## Outward shift of the neighbours and density of states near the Fermi level of point defects in crystals that contain titanium

Listed here are 11 point defects in crystals that contain titanium together with their outward shift of the neighbours and density of states near the Fermi level. The values were computed with PBEsol in the unnamed plane-wave code.

| crystal | crystal structure | defect | mean outward shift of neighbours (Å) | DOS within 0.4 eV of the Fermi level (states/eV per atom) |
|---|---|---|---|---|
| Ti3SiC2 | P6_3/mmc | C-on-Si antisite, cell of 48 atoms | 0.0 | 0.32 |
| Ti3NbCN3 | R3m | Ti-on-Nb antisite, cell of 32 atoms | 0.0 | 0.38 |
| Hf4TiC2N3 | R3m | Ti-on-Hf antisite (site 3 of 4), cell of 30 atoms | 0.0 | 0.26 |
| ZrTiSiGe | Pm | Si-on-Ge antisite (next to 2 Si, 5 Ti and 2 Zr), cell of 32 atoms | 0.0 | 0.41 |
| Hf4Ti3IrSi8 | Pm | Si vacancy (site 6 of 8), cell of 31 atoms | 0.0 | 0.45 |
| Ti2Si3Ge | C2 | Si-on-Ti antisite (next to 3 Ge and 7 Si), cell of 36 atoms | 0.0 | 0.40 |
| Ti3Ta3Al2C4 | P-3m1 | C vacancy (site 1 of 2), cell of 47 atoms | 0.1 | 0.37 |
| Zr3Ti4N7 | C2/m | Zr-on-Ti antisite (site 1 of 2), cell of 42 atoms | 0.1 | 0.39 |
| Ti8C5 | R-3m | C vacancy (site 3 of 3), cell of 25 atoms | 0.1 | 0.58 |
| Ti2CN | C2/m | C vacancy, cell of 31 atoms | 0.1 | 0.31 |
| Hf3Ti3C2N4 | Cm | C vacancy (next to 2 Hf and 4 Ti), cell of 35 atoms | 0.1 | 0.32 |

In this table the outward shift of the neighbours and the density of states near the Fermi level show no clear relation.